# Computed density of states near the Fermi level and work function for films that contain rhodium

Below are the density of states near the Fermi level and work function for 6 films that contain rhodium. I computed every value with optB88-vdW in CP2K. All geometries come from an earlier relaxation with r2SCAN.

```
crystal,crystal structure,film,DOS within 0.2 eV of the Fermi level (states/eV per atom),work function (eV)
Al2RhIr(110),P4/mmm,4.2 Å,0.7,5.231
RhPb2(101),I4/mcm,11.0 Å,0.6,4.117
RhSn(001),P2_13,10.3 Å,0.5,4.642
NbRh(110),P4/mmm,8.0 Å,1.2,4.584
RhRu2(001),C2/m,18.4 Å,1.1,5.296
TaAl5Rh4(110),P4/mmm,8.3 Å,0.5,4.873
```

In these crystals the density of states near the Fermi level and the work function look unrelated.